Densities of states near the Fermi level computed for a set of crystals of three elements

The densities of states near the Fermi level of 14 crystals of three elements were computed at the LDA level with GPAW. The table below collects the results. All structures used here had been relaxed beforehand with PBEsol. Unlike the other columns, the mean atomic mass was obtained from the formula alone.

```
crystal             mean atomic mass (u)  DOS within 0.2 eV of the Fermi level (states/eV per atom)
SiSnPb (C2/m)                     118.00                                                       0.40
HfTa2C3 (P-3m1)                    96.07                                                       0.28
ZrNb2C3 (P-3m1)                    52.18                                                       0.31
Y2In3Cd3 (P-6m2)                  107.44                                                       0.56
MgNi2Sn (Heusler)                  65.10                                                       0.48
Cu4Ag3Pt (Pmm2)                    96.61                                                       0.25
TiIrSi2 (P2_1/m)                   74.06                                                       0.55
HfNi2Sb (P6_3/mmc)                104.41                                                       0.69
TaNb2N3 (P-3m1)                    68.13                                                       0.43
CoCuSi2 (Pmc2_1)                   44.66                                                       0.30
Ta3AlRu2 (P4/mmm)                 128.66                                                       0.70
CrCoGe (P6_3/mmc)                  61.19                                                       1.27
ZrAlCu (Imma)                      60.58                                                       1.15
AuSbTe2 (P3m1)                    143.48                                                       0.34
```

The mean atomic mass showed no clear dependence on density of states near the Fermi level across the table. CrCoGe had the highest density of states near the Fermi level in the table (1.27 states/eV per atom), and Cu4Ag3Pt had the lowest density of states near the Fermi level (0.25 states/eV per atom).